The table below lists the formation energy and band gap of 6 crystals of space group I-42d that contain selenium, all calculated with PBE in Quantum ESPRESSO 7.5.

```
crystal  formation energy (eV/atom)  band gap (eV)
LiInSe2                       -0.88            1.6
InAgSe2                       -0.42            0.0
KInSe2                        -0.89            1.4
MnCdSe2                       -0.55            1.2
InCuSe2                       -0.44            0.0
GaCuSe2                       -0.48            0.0
```

As a rough rule, crystals with a higher formation energy here tend to have a smaller band gap, though not in every case. LiInSe2 and KInSe2 go against the trend. The formation energy is higher for LiInSe2 (-0.88 eV/atom versus -0.89 eV/atom), but the band gap of LiInSe2 (1.6 eV) is larger than that of KInSe2 (1.4 eV). Of all the entries, KInSe2 has the lowest formation energy (-0.89 eV/atom), while InAgSe2 has the highest (-0.42 eV/atom).